Quantum ESPRESSO 7.5 was used to calculate the substitution energy and change in volume per atom of 10 germanium-doped crystals with PBEsol, and the results were entered in the table.

```
crystal   crystal structure                                                                defect  substitution energy (eV)  change in volume (%)
In2S3                  R-3c                                            Ge-doped, cell of 30 atoms                      1.28                  -0.6
SiC                  P6_3mc                                            Ge-doped, cell of 32 atoms                      1.34                   0.9
Al5BN6                   R3                                            Ge-doped, cell of 48 atoms                      3.15                   3.4
TiP2O7                 Pa-3                                            Ge-doped, cell of 40 atoms                      4.67                   1.7
TaMoCN                  R3m                                            Ge-doped, cell of 28 atoms                      2.79                   4.3
YRu2Si2              I4/mmm                                            Ge-doped, cell of 25 atoms                      0.64                   0.6
Al4As3P                Pmm2   Ge-doped, −2.4% biaxial strain in the (001) plane, cell of 32 atoms                      2.15                   0.7
Al2AsP                  R3m  Ge-doped, +0.5% biaxial strain in the (0001) plane, cell of 28 atoms                      1.74                  -0.2
In5BP2N4               P3m1                                            Ge-doped, cell of 36 atoms                      0.51                  -1.1
Ti2CN                P4/mmm                                            Ge-doped, cell of 32 atoms                      4.34                   4.2
```

The crystals with the higher substitution energy generally also had the larger change in volume per atom. An exception was Ge-doped TiP2O7: its substitution energy of 4.67 eV was higher than the 2.79 eV of Ge-doped TaMoCN, yet its change in volume per atom, 1.7 %, was smaller than that of Ge-doped TaMoCN, 4.3 %. Of the crystals listed, Ge-doped TiP2O7 had the highest substitution energy, 4.67 eV, and Ge-doped In5BP2N4 had the lowest substitution energy, 0.51 eV. Only neutral defects were considered, and the energies assumed exchange of atoms with the pure elements.